**Density of states near the Fermi level and surface energy calculated for films that contain lithium**

For 10 films that contain lithium, the density of states near the Fermi level and surface energy were computed at the PBE level with SIESTA 5.4.2. The results are collected in the table.

\begin{tabular}{lrrrr}
\hline
crystal & crystal structure & film & DOS within 0.2 eV of the Fermi level (states/eV per atom) & surface energy (J/m²) \\
\hline
LiIn2(0001) & CdI2 type & 7.2 Å & 0.415 & 0.558 \\
LiAg(110) & CsCl type & 13.5 Å & 0.311 & 0.732 \\
Li2CuO2(010) & Immm & 5.5 Å & 0.685 & 0.756 \\
LiCuPb(11-20) & P6\_3/mmc & 4.7 Å & 0.566 & 0.678 \\
LiCu2P2(100) & I4/mmm & 7.8 Å & 0.336 & 0.844 \\
LiAl(110) & Fd-3m & 11.2 Å & 0.238 & 0.818 \\
LiO2(001) & Pnnm & 3.9 Å & 0.605 & 0.412 \\
LiTiS2(10-10) & P-3m1 & 5.9 Å & 0.817 & 0.713 \\
LiYGa4(11-20) & P-6m2 & 8.7 Å & 0.572 & 1.092 \\
Li7Sn2(100) & Cmmm & 9.7 Å & 0.235 & 0.620 \\
\hline
\end{tabular}

The highest density of states near the Fermi level in the table is found for LiTiS2(10-10) (0.817 states/eV per atom), the lowest for Li7Sn2(100) (0.235 states/eV per atom). The surface energy and the density of states near the Fermi level do not appear to be related in any clear way here.